Calculations with r2SCAN+rVV10 in VASP yield the effective electron mass, effective hole mass and band gap for 6 crystals that contain oxygen. These values make up the table. Before these calculations, the structures were relaxed with PBEsol. Unlike the other columns, the mean atomic mass requires no calculation beyond the formula.

```
crystal     structure  mean atomic mass (u)  electron mass (mₑ)  hole mass (mₑ)  band gap (eV)
ScAl3O6         P-3m1                    22                1.93           0.838          4.780
HfO2           rutile                    70                0.75           1.912          4.473
LaAlO3           Imma                    43                0.63           1.561          4.305
SrLi2Nb2O7       Cmcm                    33                0.47           2.704          2.197
WO3            P2_1/c                    58                0.67           2.188          1.726
TiTeO4           Cmmm                    40                0.43           1.654          0.923
```

The band gap ranges from 0.923 eV for TiTeO4 to 4.780 eV for ScAl3O6. Crystals with a larger band gap tend to have a larger effective electron mass as well. LaAlO3 and WO3 form an exception. The band gap of LaAlO3 (4.305 eV) is larger than that of WO3 (1.726 eV). Even so, the effective electron mass of LaAlO3 (0.63 mₑ) is smaller than that of WO3 (0.67 mₑ).